**A table of density, formation energy and volume per atom for crystals of space group Cm**

Collected here are the density, formation energy and volume per atom of 10 crystals of space group Cm, as obtained from PBEsol calculations in VASP. Unlike the other columns, the mean atomic mass is not calculated but follows directly from the formula.

| crystal | density (g/cm³) | formation energy (eV/atom) | mean atomic mass (u) | volume per atom (Å³) |
|---|---|---|---|---|
| HfVSiGe | 8.90 | −0.34 | 82.54 | 15.39 |
| Al6GaSbAs6 | 4.01 | −0.36 | 57.35 | 23.74 |
| Cd2PbTe2Se | 6.61 | −0.37 | 127.70 | 32.07 |
| NaLiAs2Se4 | 4.59 | −0.52 | 61.96 | 22.41 |
| Cd6TeSe5 | 5.67 | −0.52 | 99.74 | 29.19 |
| TaW3C2N2 | 15.76 | −0.59 | 98.06 | 10.33 |
| CoNi4Pt3Si8 | 8.85 | −0.66 | 68.98 | 12.94 |
| LiGaSeS | 3.68 | −0.84 | 46.92 | 21.20 |
| Y2Al3BN6 | 4.20 | −1.22 | 29.47 | 11.65 |
| Zr3Hf3SiC2N3 | 9.57 | −1.26 | 75.27 | 13.07 |

In most cases, a crystal with a higher mean atomic mass also has a higher density. Compared with Zr3Hf3SiC2N3, Cd2PbTe2Se has the higher mean atomic mass (127.70 u against 75.27 u). Even so, its density is lower: 6.61 g/cm³ against 9.57 g/cm³. The lower density of Cd2PbTe2Se compared with Zr3Hf3SiC2N3, in spite of its heavier atoms, comes from the larger space each atom takes up. With a volume per atom of 32.07 Å³ against 13.07 Å³, the volume term outweighs the mass term. A mean density of 9.84 g/cm³ is found for the 3 crystals that contain nitrogen, compared with 6.04 g/cm³ for the others. For Cd6TeSe5, the mean atomic mass is 99.74 u and the density is 5.67 g/cm³. For TaW3C2N2, the mean atomic mass is nearly the same at 98.06 u, while the density is clearly different at 15.76 g/cm³. TaW3C2N2 has the highest density in the table, 15.76 g/cm³, and LiGaSeS the lowest density, 3.68 g/cm³.